## Table of density of states near the Fermi level and Fermi velocity for crystals of two elements

This table holds calculated density of states near the Fermi level and Fermi velocity for 11 crystals of two elements. The method is LDA, and the program is PySCF. The geometries come from an earlier relaxation with PBE+D3(BJ), not from the method used for the values. The column with the mean atomic mass needs no calculation. The formula fixes it.

| crystal | structure | DOS within 0.2 eV of the Fermi level (states/eV per atom) | mean atomic mass (u) | mean Fermi velocity (×10⁵ m/s) |
|---|---|---|---|---|
| GaS | NiAs type | 0.28 | 51 | 8.42 |
| InS | P6_3/mmc | 0.48 | 73 | 5.80 |
| RhSe2 | CdI2 type | 0.62 | 87 | 5.05 |
| RuS2 | CdI2 type | 1.28 | 55 | 2.33 |
| ZrTe2 | CdI2 type | 0.33 | 115 | 5.43 |
| TaSe2 | R3m | 0.76 | 113 | 2.80 |
| MoSe2 | CdI2 type | 0.37 | 85 | 3.86 |
| InS | rock salt | 0.49 | 73 | 7.92 |
| HfTe2 | CdI2 type | 0.28 | 145 | 5.23 |
| NbS2 | R3m | 0.84 | 52 | 2.61 |
| PdS2 | CdI2 type | 0.34 | 57 | 4.37 |

Crystals with a higher Fermi velocity mostly have a lower density of states near the Fermi level. Compare InS (rock salt) and HfTe2. The Fermi velocity of InS (rock salt) is higher, 7.92 ×10⁵ m/s against 5.23 ×10⁵ m/s, but its density of states near the Fermi level is higher: 0.49 states/eV per atom against 0.28 states/eV per atom. The same thing happens with InS (P6_3/mmc) and PdS2. The Fermi velocity of InS (P6_3/mmc) is higher (5.80 ×10⁵ m/s against 4.37 ×10⁵ m/s), but its density of states near the Fermi level, 0.48 states/eV per atom, is higher than that of PdS2, which is 0.34 states/eV per atom.